This table holds Young's modulus, bulk modulus and formation energy for 11 crystals that contain magnesium, each obtained from MACE-MPA-0 calculations run in MACE 0.3.16.

```
crystal          structure  Young's modulus (GPa)  bulk modulus (GPa)  formation energy (eV/atom)
MgAlInO4               R3m                 174.63              153.87                       −2.55
Mg6Se5S               C2/m                 104.45               62.65                       −1.27
Mg5ZnSe6              C2/m                  96.30               62.89                       −1.10
MgNi4S6                R-3                  75.63               98.32                       −0.42
MgZn4S5              I-4m2                  72.86               67.78                       −0.93
MgZn2CdS4               Cm                  61.91               60.96                       −0.91
Mg2Hg2SeS3             R3m                  44.57               50.00                       −0.74
Mg3Ag                 Immm                  41.98               44.44                       −0.11
Mg3Cd2Hg5TeSeS8         Pm                  40.21               45.30                       −0.58
MgCdHg2Te3S             Pm                  36.64               36.61                       −0.45
Sr4LiMg               I422                  21.46               15.35                       −0.01
```

Sr4LiMg has the highest formation energy in the table, −0.01 eV/atom, and MgAlInO4 the lowest, −2.55 eV/atom. The formation energy and the Young's modulus tend to move in opposite directions across the table. The trend breaks for MgNi4S6 and Mg2Hg2SeS3. Although the formation energy of MgNi4S6 is higher, at −0.42 eV/atom against −0.74 eV/atom, its Young's modulus of 75.63 GPa is higher than the 44.57 GPa of Mg2Hg2SeS3.